**Crystals that contain platinum: density of states near the Fermi level, mean nearest-neighbour distance and formation energy**

I calculated the density of states near the Fermi level, mean nearest-neighbour distance and formation energy of 18 crystals that contain platinum with optB88-vdW, using VASP, and put the results in the table below. The mean atomic mass isn't a calculated result. It follows directly from the formula.

```
crystal        structure  DOS within 0.2 eV of the Fermi level (states/eV per atom)  mean atomic mass (u)  mean nearest-neighbour distance (Å)  formation energy (eV/atom)
NiPt2Si6            Immm                                                       0.29                    69                                 2.41                     −0.2852
Mg2Pt       antifluorite                                                       0.29                    81                                 2.71                     −0.7324
Ni6PdPt           P4/mmm                                                       1.65                    82                                 2.58                     −0.0181
PdPtSi2           P2_1/m                                                       0.26                    89                                 2.45                     −0.5332
Fe2NiPt             P2/m                                                       0.90                    91                                 2.59                     −0.0555
Al3Pt2             P-3m1                                                       0.18                    94                                 2.53                     −1.0303
CoPd2PtGe4            Pm                                                       0.36                    95                                 2.46                     −0.3693
AlCuAgPt            Pmmm                                                       0.37                    98                                 2.66                     −0.3633
ZnPtGe2            P-3m1                                                       0.42                   101                                 2.60                     −0.1829
PdPt3Si3Ge            Pm                                                       0.26                   106                                 2.45                     −0.5324
Ga2Pt       antifluorite                                                       0.45                   112                                 2.60                     −0.5549
PdPtGe2           Pmc2_1                                                       0.28                   112                                 2.52                     −0.4398
NiPtRu2             P2/m                                                       1.56                   114                                 2.67                      0.1123
ZnPtSn2            P-3m1                                                       0.42                   124                                 2.71                     −0.3148
FeNiPt2             Pmmm                                                       1.09                   126                                 2.66                     −0.1761
Pd3Pt              P-6m2                                                       2.28                   129                                 2.77                      0.0243
Pd5Pt3              R-3m                                                       2.10                   140                                 2.79                     −0.0272
Pt2Ge              P-62m                                                       0.23                   154                                 2.51                     −0.3098
```

The density of states near the Fermi level ranges from 0.18 states/eV per atom for Al3Pt2 up to 2.28 states/eV per atom for Pd3Pt. As a rough trend, the entries with a higher density of states near the Fermi level also have a higher formation energy. One case that doesn't fit is Ga2Pt compared with Pt2Ge. The density of states near the Fermi level of Ga2Pt is 0.45 states/eV per atom and that of Pt2Ge is 0.23 states/eV per atom, but the formation energy of Ga2Pt (−0.5549 eV/atom) is lower than the −0.3098 eV/atom of Pt2Ge. Keep in mind that these calculations say nothing about whether every crystal here can be made. Some are only hypothetical.